# Calculated Young's modulus, minimum optical phonon frequency, elastic constant C12 and transverse speed of sound of crystals of space group R3

Listed are 17 crystals of space group R3 with their Young's modulus, minimum optical phonon frequency, elastic constant C12 and transverse speed of sound, as calculated with PET-MAD-S 1.6 in UPET.

```json
[
  {"crystal": "Si3Ge3N8", "Young's modulus (GPa)": 339, "min. optical phonon at Γ (cm⁻¹)": 177.22, "C12 (GPa)": 152.06, "transverse speed of sound (km/s)": 5.30},
  {"crystal": "Zr3Si3N8", "Young's modulus (GPa)": 219, "min. optical phonon at Γ (cm⁻¹)": 110.45, "C12 (GPa)": 107.78, "transverse speed of sound (km/s)": 4.24},
  {"crystal": "Hf3Si3N8", "Young's modulus (GPa)": 206, "min. optical phonon at Γ (cm⁻¹)": 75.72, "C12 (GPa)": 84.53, "transverse speed of sound (km/s)": 3.28},
  {"crystal": "Ta3V3GaGe", "Young's modulus (GPa)": 181, "min. optical phonon at Γ (cm⁻¹)": 100.40, "C12 (GPa)": 120.64, "transverse speed of sound (km/s)": 2.45},
  {"crystal": "Zr3Ge3N8", "Young's modulus (GPa)": 179, "min. optical phonon at Γ (cm⁻¹)": 90.66, "C12 (GPa)": 68.98, "transverse speed of sound (km/s)": 3.54},
  {"crystal": "Cd2SiGeO6", "Young's modulus (GPa)": 174, "min. optical phonon at Γ (cm⁻¹)": 120.21, "C12 (GPa)": 156.26, "transverse speed of sound (km/s)": 3.16},
  {"crystal": "Al3GaPd4", "Young's modulus (GPa)": 164, "min. optical phonon at Γ (cm⁻¹)": 111.97, "C12 (GPa)": 97.44, "transverse speed of sound (km/s)": 2.76},
  {"crystal": "Al3Pd4Pb", "Young's modulus (GPa)": 124, "min. optical phonon at Γ (cm⁻¹)": 85.49, "C12 (GPa)": 91.74, "transverse speed of sound (km/s)": 2.24},
  {"crystal": "Ga7As3P4", "Young's modulus (GPa)": 111, "min. optical phonon at Γ (cm⁻¹)": 87.31, "C12 (GPa)": 41.19, "transverse speed of sound (km/s)": 3.11},
  {"crystal": "GePb6C5", "Young's modulus (GPa)": 103, "min. optical phonon at Γ (cm⁻¹)": 50.27, "C12 (GPa)": 46.18, "transverse speed of sound (km/s)": 2.12},
  {"crystal": "Al7As6P", "Young's modulus (GPa)": 102, "min. optical phonon at Γ (cm⁻¹)": 104.74, "C12 (GPa)": 42.67, "transverse speed of sound (km/s)": 3.40},
  {"crystal": "Ge7Te6Se", "Young's modulus (GPa)": 55, "min. optical phonon at Γ (cm⁻¹)": 63.37, "C12 (GPa)": 15.71, "transverse speed of sound (km/s)": 1.99},
  {"crystal": "Li3SI", "Young's modulus (GPa)": 35, "min. optical phonon at Γ (cm⁻¹)": 58.36, "C12 (GPa)": 13.64, "transverse speed of sound (km/s)": 2.22},
  {"crystal": "Ag3SI", "Young's modulus (GPa)": 28, "min. optical phonon at Γ (cm⁻¹)": 30.22, "C12 (GPa)": 34.16, "transverse speed of sound (km/s)": 1.22},
  {"crystal": "Ag3SBr", "Young's modulus (GPa)": 25, "min. optical phonon at Γ (cm⁻¹)": 33.31, "C12 (GPa)": 34.51, "transverse speed of sound (km/s)": 1.18},
  {"crystal": "Ag3SCl", "Young's modulus (GPa)": 22, "min. optical phonon at Γ (cm⁻¹)": 37.89, "C12 (GPa)": 38.17, "transverse speed of sound (km/s)": 1.16},
  {"crystal": "K6NbAsSe8", "Young's modulus (GPa)": 16, "min. optical phonon at Γ (cm⁻¹)": 20.41, "C12 (GPa)": 15.48, "transverse speed of sound (km/s)": 1.34}
]
```

The Young's modulus ranges from 16 GPa for K6NbAsSe8 to 339 GPa for Si3Ge3N8. The transverse speed of sound broadly follows the Young's modulus: crystals whose Young's modulus is higher mostly have a higher transverse speed of sound. Although the Young's modulus of Ta3V3GaGe is higher than that of Al7As6P (181 GPa against 102 GPa), its transverse speed of sound is lower (2.45 km/s against 3.40 km/s). The series Ag3SCl 22 GPa, Ag3SBr 25 GPa, Ag3SI 28 GPa, differing by one element down a group, shows a Young's modulus rising at every step.